### Calculated values of band gaps for crystals of space group P6_3/mmc that contain tellurium

For 7 crystals of space group P6_3/mmc that contain tellurium I calculated the band gaps with r2SCAN, running the calculations in VASP. The results are in the table that follows. The crystal structures used here had already been relaxed with PBE. The mean atomic mass is not a result of the calculations. It follows from the formula.

| crystal | mean atomic mass (u) | band gap (eV) |
|---|---|---|
| ZrPbTe3 | 136.24 | 0.000 |
| BaZrTe3 | 122.27 | 0.000 |
| AlInTe3 | 104.92 | 0.000 |
| CsLiTe2 | 98.76 | 0.280 |
| RbLiTe2 | 86.90 | 0.264 |
| KLiTe2 | 75.31 | 0.309 |
| NaLiTe2 | 71.28 | 0.198 |

Crystals with a larger band gap mostly have a lower mean atomic mass. The tendency does not hold for CsLiTe2 and NaLiTe2. The band gap of CsLiTe2 is 0.280 eV and that of NaLiTe2 is 0.198 eV, but the mean atomic mass of CsLiTe2, 98.76 u, is higher than the 71.28 u of NaLiTe2. The series NaLiTe2 0.198 eV, KLiTe2 0.309 eV, RbLiTe2 0.264 eV, CsLiTe2 0.280 eV differs in a single element, taken from successive rows of one group, yet the band gap does not move steadily one way.